The table we put together listed the distance to the site's neighbours and change in volume per atom of 14 point defects in crystals that contain silicon, all calculated with PBE in GPAW 26.7.0.

| crystal | crystal structure | defect | mean distance to neighbours (Å) | change in volume (%) |
|---|---|---|---|---|
| SiGeO4 | I-4 | In-doped, cell of 30 atoms | 2.04 | 5.557 |
| Si4Ge3C | Pm | S-doped, cell of 32 atoms | 2.47 | 3.699 |
| Si2Ge | Cm | 6.25% Mg | 2.60 | 2.139 |
| Si5GeN8 | R-3m | 6.25% C | 1.94 | 1.063 |
| SiGe | P2_1/m | 12.5% Ga, −1.2% biaxial strain in the (001) plane | 2.43 | 0.895 |
| W2MoSi6 | C222 | 12.5% Nb | 2.65 | 0.582 |
| Si2GeSn | Pm | Pb-doped, +1.5% biaxial strain in the (010) plane, cell of 32 atoms | 2.67 | 0.248 |
| Si3Ge5 | Cm | Al-doped, cell of 32 atoms | 2.45 | 0.211 |
| Si9Ge7 | P3m1 | 4.76% As | 2.48 | 0.070 |
| Si5Ge2Sn | R3m | In-doped, cell of 32 atoms | 2.55 | −0.264 |
| MoSiGe | I4mm | 11.1% Cu | 2.66 | −0.351 |
| Si | I-43m | 2.17% P | 2.36 | −0.593 |
| Si3Ge4Pb | Amm2 | Fe-doped, cell of 32 atoms | 2.37 | −3.177 |
| Si3Ge5Sn2 | Imm2 | 20% P | 2.34 | −3.459 |

For change in volume per atom, the range ran from −3.459 % for Si3Ge5Sn2 with 20% P up to 5.557 % for In-doped SiGeO4. Knowing the change in volume per atom of a crystal in this set told us little about its distance to the site's neighbours. We grouped together the 3 crystals that contain tin. Their change in volume per atom averaged −1.158 %, while the other crystals averaged 0.918 %.